### Computed Debye temperature, mean nearest-neighbour distance and bulk modulus of crystals that contain oxygen

I computed Debye temperature, mean nearest-neighbour distance and bulk modulus for 15 crystals that contain oxygen with PBEsol, using VASP. The results are in the table.

```
crystal     structure  elastic Debye temperature (K)  mean nearest-neighbour distance (Å)  bulk modulus (GPa)
Zr2CO            R-3m                            596                               2.2858                 216
K2TaNbO6       P4/mmm                            652                               2.1571                 197
CeO2         fluorite                            471                               2.3373                 193
LiTiO2       I4_1/amd                            913                               2.0148                 186
MnGa2O4        spinel                            505                               2.0068                 180
Mg4SiGeO8       F-43m                            812                               1.8183                 176
CdGeO3            R-3                            424                               1.9573                 166
YMgNO          P4/mmm                            698                               2.2502                 158
Ga2InCu3O6       C2/m                            422                               1.8930                 154
Mg2TiSiO6          Cm                            642                               1.7777                 117
CdBi2O6         P-31m                            291                               2.1486                 102
CaNbNO2          P4mm                            454                               2.0036                 101
Sr2PtSO6         C2/m                            334                               1.8881                  70
ZnGeO2             Pm                            259                               1.9071                  31
RbNaLi2O2      Pmn2_1                            319                               2.1021                  26
```

The bulk modulus and the Debye temperature tend to rise together in this table. CeO2 and YMgNO go against this. CeO2 has the higher bulk modulus (193 GPa against 158 GPa), yet its Debye temperature is lower: 471 K against 698 K. Zr2CO and Mg4SiGeO8 break the tendency too. Zr2CO has the higher bulk modulus (216 GPa against 176 GPa), yet its Debye temperature is lower (596 K against 812 K). Of all entries, Zr2CO has the highest bulk modulus (216 GPa) and RbNaLi2O2 the lowest (26 GPa).